**Crystals that contain mercury, computed elastic constant C33, transverse speed of sound and effective hole mass**

Below are 14 crystals that contain mercury. For each, elastic constant C33, transverse speed of sound and effective hole mass were calculated with PBEsol, using Quantum ESPRESSO.

\begin{tabular}{lrrrr}
\hline
crystal & structure & C33 (GPa) & transverse speed of sound (km/s) & hole mass (mₑ) \\
\hline
Be2HgS3 & P3m1 & 192.63 & 2.77 & 0.52 \\
BeHgS2 & R3m & 171.74 & 2.20 & 0.32 \\
Zn3HgSeS3 & P3m1 & 134.00 & 2.16 & 0.29 \\
Zn2HgS3 & I-4m2 & 96.40 & 2.15 & 0.25 \\
Zn2CdHgS4 & R3m & 123.97 & 2.03 & 0.28 \\
ZnHgS2 & P-4m2 & 91.85 & 1.92 & 0.15 \\
ZnHgS2 & P3m1 & 128.84 & 1.89 & 0.16 \\
ZnCdHgS3 & P3m1 & 115.22 & 1.87 & 0.17 \\
MgHgS2 & P-4m2 & 64.81 & 1.81 & 0.34 \\
MgHgS2 & R3m & 86.33 & 1.80 & 0.25 \\
Cd3HgS4 & P-4m2 & 72.88 & 1.75 & 0.18 \\
AlInHgSe4 & I-4 & 45.80 & 1.68 & 0.23 \\
HfCu2HgS4 & I-42m & 99.00 & 1.55 & 1.05 \\
Rb2HgO2 & I4/mmm & 79.68 & 1.50 & 2.13 \\
\hline
\end{tabular}

Rb2HgO2 has the largest effective hole mass in the table, 2.13 mₑ. The smallest effective hole mass belongs to ZnHgS2 (P-4m2), with 0.15 mₑ. Sorting by effective hole mass gives no clear order in the elastic constant C33.